## Computed formation energy and mean nearest-neighbour distance for crystals of four elements

Using VASP 6.6.1 with rMS-RPBEl, the formation energy and mean nearest-neighbour distance were computed for 12 crystals of four elements. The table below summarises the results.

<table>
<tr><th>crystal</th><th>structure</th><th>formation energy (eV/atom)</th><th>mean nearest-neighbour distance (Å)</th></tr>
<tr><td>Mg2TiGeSe6</td><td>R3</td><td>-0.75</td><td>2.595</td></tr>
<tr><td>Ba2TiTaO6</td><td>Fm-3m</td><td>-2.89</td><td>2.203</td></tr>
<tr><td>LiCoIrSi</td><td>F-43m</td><td>-0.53</td><td>2.435</td></tr>
<tr><td>AlAgSeS</td><td>I2_12_12_1</td><td>-0.63</td><td>2.393</td></tr>
<tr><td>TaRuPb2O6</td><td>P4/mmm</td><td>-1.41</td><td>2.137</td></tr>
<tr><td>TaFePb2O6</td><td>P4/mmm</td><td>-1.57</td><td>2.132</td></tr>
<tr><td>Bi4TeSeO4</td><td>Cmmm</td><td>-0.74</td><td>2.553</td></tr>
<tr><td>SrCuAgGe2</td><td>I-4m2</td><td>-0.35</td><td>2.729</td></tr>
<tr><td>Mg2GeSnSe6</td><td>R3</td><td>-0.52</td><td>2.625</td></tr>
<tr><td>Mg2SiGeSe6</td><td>R3</td><td>-0.50</td><td>2.524</td></tr>
<tr><td>Zr3Al3Cu2Pd</td><td>P-62m</td><td>-0.61</td><td>2.622</td></tr>
<tr><td>Zr3Al3NiCu2</td><td>P-62m</td><td>-0.56</td><td>2.578</td></tr>
</table>

The table showed a tendency for the formation energy to be higher in crystals where the mean nearest-neighbour distance was larger. One exception was Mg2TiGeSe6, whose mean nearest-neighbour distance of 2.595 Å was larger than the 2.435 Å of LiCoIrSi, while its formation energy, -0.75 eV/atom, was lower than that of LiCoIrSi, -0.53 eV/atom. Of the crystals in the table, SrCuAgGe2 had the largest mean nearest-neighbour distance, at 2.729 Å, and TaFePb2O6 the smallest, at 2.132 Å.